For 15 crystals of space group P4/mmm, the volume per atom and density were calculated with WC. The calculations were run in GPAW, and the results are collected in the table. The mean atomic mass column is obtained from the formula alone, not from the calculations.

\begin{tabular}{lrrr}
\hline
crystal & volume per atom (Å³) & mean atomic mass (u) & density (g/cm³) \\
\hline
LaAl2BiO6 & 10.728 & 49.8 & 7.7 \\
SrMgF4 & 12.967 & 31.3 & 4.0 \\
CuAg & 14.153 & 85.7 & 10.1 \\
Y6AlPbC2 & 22.716 & 79.2 & 5.8 \\
HfTaB2 & 12.763 & 95.3 & 12.4 \\
AgRu & 15.086 & 104.5 & 11.5 \\
SrCa2PN & 22.070 & 42.6 & 3.2 \\
Sn2TeS & 27.668 & 99.3 & 6.0 \\
NiRu & 12.008 & 79.9 & 11.0 \\
Zr2NiPd & 17.041 & 86.9 & 8.5 \\
LaYAl2O6 & 10.400 & 37.8 & 6.0 \\
TiIn & 18.383 & 81.3 & 7.3 \\
SrCdF4 & 14.402 & 46.0 & 5.3 \\
SrCa2SbN & 23.995 & 60.7 & 4.2 \\
SrCa2AsN & 22.623 & 51.3 & 3.8 \\
\hline
\end{tabular}

In general, the density is higher where the mean atomic mass is higher. This does not hold for every pair. Sn2TeS has a higher mean atomic mass than NiRu (99.3 u against 79.9 u), but a lower density (6.0 g/cm³ against 11.0 g/cm³). The lower density of Sn2TeS compared with NiRu comes from the room its atoms take up: 27.668 Å³ per atom, against 12.008 Å³. Its atoms are heavier, but density is the mean atomic mass over the volume per atom, and here the difference in volume dominates. A further exception is seen for SrCa2AsN and LaYAl2O6, where SrCa2AsN has the higher mean atomic mass (51.3 u vs. 37.8 u) while its density, 3.8 g/cm³, is lower than that of LaYAl2O6, 6.0 g/cm³. Why SrCa2AsN is the less dense of the two, despite its heavier atoms, is explained by the room they occupy. Its volume per atom is 22.623 Å³, compared with 10.400 Å³ for LaYAl2O6. Density is mean atomic mass over volume per atom, so the volume difference decides the result. The mean density is 4.1 g/cm³ for the 5 crystals that contain strontium and 8.6 g/cm³ for all others. The highest density in the table is found for HfTaB2 (12.4 g/cm³), the lowest for SrCa2PN (3.2 g/cm³). For NiRu and TiIn, almost equal values of mean atomic mass are found, 79.9 u and 81.3 u, while the density differs clearly: 11.0 g/cm³ against 7.3 g/cm³. Calculations of this kind do not show whether all of these crystals can be made. Some of them exist only on paper.